### Computed values for crystals that contain aluminium: volume per atom, density of states near the Fermi level and Fermi velocity

Below are the volume per atom, density of states near the Fermi level and Fermi velocity of 13 crystals that contain aluminium. All values come from calculations with LDA in SIESTA.

```
crystal      structure  volume per atom (Å³)  DOS within 0.2 eV of the Fermi level (states/eV per atom)  mean Fermi velocity (×10⁵ m/s)
TiAl3           I4/mmm                15.147                                                       0.42                            4.69
HfAlCu2        Heusler                13.950                                                       0.29                            7.82
VAl2            P6/mmm                14.064                                                       0.89                            2.51
AlAg             Fd-3m                16.258                                                       0.44                            8.97
TiTaAl2           Cmmm                15.621                                                       0.60                            4.47
V2Al            I4/mmm                13.547                                                       0.88                            2.86
GaAlSb2           C2/m                22.652                                                       0.33                           10.19
AlCuAg            P3m1                14.087                                                       0.29                            9.46
AlPt3       Cu3Au type                14.297                                                       0.65                            3.95
Al2Co     antifluorite                14.314                                                       0.60                            5.84
TiAl              R-3m                15.853                                                       1.05                            3.07
HfAlCoCu          Pmm2                13.611                                                       0.64                            3.90
TiAlAg2           P4mm                15.721                                                       0.61                            3.94
```

If we take only the 3 crystals that contain copper, the mean density of states near the Fermi level is 0.41 states/eV per atom. The crystals outside this group give a mean of 0.65 states/eV per atom. The Fermi velocity mostly runs against the density of states near the Fermi level: crystals with a higher density of states near the Fermi level generally show a lower Fermi velocity. The trend does not hold for GaAlSb2 and HfAlCu2. Although GaAlSb2 has the higher density of states near the Fermi level, 0.33 states/eV per atom compared with 0.29 states/eV per atom, its Fermi velocity of 10.19 ×10⁵ m/s is higher than that of HfAlCu2, 7.82 ×10⁵ m/s.

Because LDA usually gives slightly smaller volumes than measured, the densities here are likely slightly too high.